**Formation energy, density and lattice parameter a across crystals of space group Pm-3m that contain oxygen**

Table entries give the formation energy, density and lattice parameter a for 12 crystals of space group Pm-3m that contain oxygen. These values come from r2SCAN+rVV10 calculations carried out in the unnamed plane-wave code. The mean atomic mass is determined by the formula and does not depend on the calculations.

\begin{tabular}{lrrrr}
\hline
crystal & formation energy (eV/atom) & density (g/cm³) & mean atomic mass (u) & a (Å) \\
\hline
Mg3ZnO4 & -2.668 & 4.494 & 25 & 4.213 \\
Sc3AlO & -1.619 & 3.560 & 36 & 4.361 \\
SrCo3O4 & -1.140 & 6.009 & 41 & 4.494 \\
Mg3SnO & -1.172 & 4.236 & 42 & 4.334 \\
Sc3GaO & -1.698 & 4.529 & 44 & 4.325 \\
Ca3SnO & -1.848 & 3.832 & 51 & 4.798 \\
Sc3InO & -1.672 & 5.109 & 53 & 4.420 \\
SrCd3O4 & -1.701 & 7.326 & 61 & 4.803 \\
Ba3SrO4 & -2.848 & 5.821 & 70 & 5.438 \\
SrEu3O4 & -3.104 & 7.823 & 76 & 5.052 \\
Yb3SnO & -1.837 & 10.264 & 131 & 4.729 \\
SnPb3O & -0.334 & 9.953 & 151 & 5.016 \\
\hline
\end{tabular}

Where the mean atomic mass is higher, the lattice parameter a is mostly larger too. Sc3GaO and Sc3AlO run against this tendency. Sc3GaO has the higher mean atomic mass (44 u against 36 u), yet its lattice parameter a is smaller (4.325 Å against 4.361 Å).